Status of the substitution energy, change in volume per atom and distance to the site's neighbours calculations for gallium-doped crystals

Below are the substitution energy, change in volume per atom and distance to the site's neighbours for 8 gallium-doped crystals. I obtained every value from PBEsol calculations run in VASP 6.6.1.

```
crystal   crystal structure                      defect  substitution energy (eV)  change in volume (%)  mean distance to neighbours (Å)
B2PN                    R3m  Ga-doped, cell of 52 atoms                     4.353                 2.742                            1.857
TaSi5C6                P3m1  Ga-doped, cell of 48 atoms                     1.717                 0.780                            1.996
PbO2               P4_2/mnm  Ga-doped, cell of 24 atoms                    −0.483                −3.205                            2.021
MnCO3                  R-3c  Ga-doped, cell of 40 atoms                     1.293                 0.914                            2.217
WSi2                 I4/mmm  Ga-doped, cell of 27 atoms                     0.645                 0.620                            2.639
CsRbSnI6              F-43m  Ga-doped, cell of 36 atoms                     0.689                −1.863                            2.775
PtSn              NiAs type  Ga-doped, cell of 32 atoms                     1.459                 0.799                            2.779
SnSb              rock salt  Ga-doped, cell of 32 atoms                     0.359                −1.023                            2.965
```

Of the crystals in the table, Ga-doped B2PN has the largest change in volume per atom (2.742 %) and Ga-doped PbO2 the smallest change in volume per atom (−3.205 %). Broadly, a crystal with a larger change in volume per atom also has a higher substitution energy in these results. The trend fails for Ga-doped MnCO3 and Ga-doped TaSi5C6. Ga-doped MnCO3 leads in change in volume per atom, 0.914 % to 0.780 %, and yet its substitution energy of 1.293 eV is lower than the 1.717 eV of Ga-doped TaSi5C6. I treat the defects as neutral, with energies for atoms exchanged with the pure elements.